### Table of computed volume per atom and formation energy for crystals of space group P3m1

Below we give the volume per atom and formation energy for 6 crystals of space group P3m1, as calculated with PBE in CP2K.

| crystal | volume per atom (Å³) | formation energy (eV/atom) |
|---|---|---|
| VGaC2 | 12.41 | 0.413 |
| Si5Pb3C4 | 17.87 | 0.762 |
| GaIn5SbN5 | 18.15 | 0.077 |
| Ga2In2SbAsP2 | 26.91 | -0.203 |
| AlInSbAs | 30.00 | -0.221 |
| AlIn2Sb2As | 32.23 | -0.189 |

A larger volume per atom mostly goes with a lower formation energy in this set. Compared with VGaC2, Si5Pb3C4 has a larger volume per atom (17.87 Å³ against 12.41 Å³), yet a higher formation energy (0.762 eV/atom against 0.413 eV/atom), contrary to the trend. With almost equal volume per atom, 17.87 Å³ for Si5Pb3C4 and 18.15 Å³ for GaIn5SbN5, the two crystals still differ clearly in formation energy: 0.762 eV/atom against 0.077 eV/atom. With PBE, volumes tend to exceed measured values slightly, which lowers the densities slightly.